For 15 crystals that contain sulfur, the density, elastic constant C11 and shear modulus were calculated with SevenNet-0 using SevenNet 0.13.0, and the table gives the results.

| crystal | structure | density (g/cm³) | C11 (GPa) | shear modulus (GPa) |
|---|---|---|---|---|
| Mg3SO2 | P-3m1 | 3.1 | 177 | 53.2 |
| Zr2SN | P4/mmm | 6.4 | 259 | 51.4 |
| LaHS | P4/nmm | 5.2 | 139 | 35.2 |
| Be4CdS5 | I-4m2 | 3.1 | 139 | 31.6 |
| Zn4Se3S | P-43m | 4.8 | 80 | 23.7 |
| KVS2 | R3m | 3.1 | 73 | 22.4 |
| Zr3HfS8 | P-4m2 | 4.7 | 156 | 19.0 |
| AlInS3 | R-3 | 3.9 | 121 | 16.4 |
| Mg3HgSe2S2 | P3m1 | 3.9 | 69 | 15.3 |
| ZnHg2S3 | P3m1 | 6.3 | 74 | 15.2 |
| ZnCu2PbS4 | I-42m | 5.2 | 78 | 15.0 |
| CaMnS2 | R3m | 2.5 | 62 | 12.1 |
| Ni2SeS | P3m1 | 5.6 | 86 | 10.2 |
| Hg2SeS | P-4m2 | 7.4 | 63 | 9.5 |
| Mn5HgSe2S4 | P3m1 | 4.3 | 71 | 5.0 |

- Where the shear modulus is higher, the elastic constant C11 is usually higher too.
- KVS2 and Ni2SeS run against this tendency: KVS2 has the higher shear modulus (22.4 GPa against 10.2 GPa), yet its elastic constant C11 is lower, 73 GPa against 86 GPa.
- The 4 crystals that contain mercury have a mean elastic constant C11 of 69 GPa, the others one of 125 GPa.
- The elastic constant C11 ranges from 62 GPa for CaMnS2 to 259 GPa for Zr2SN.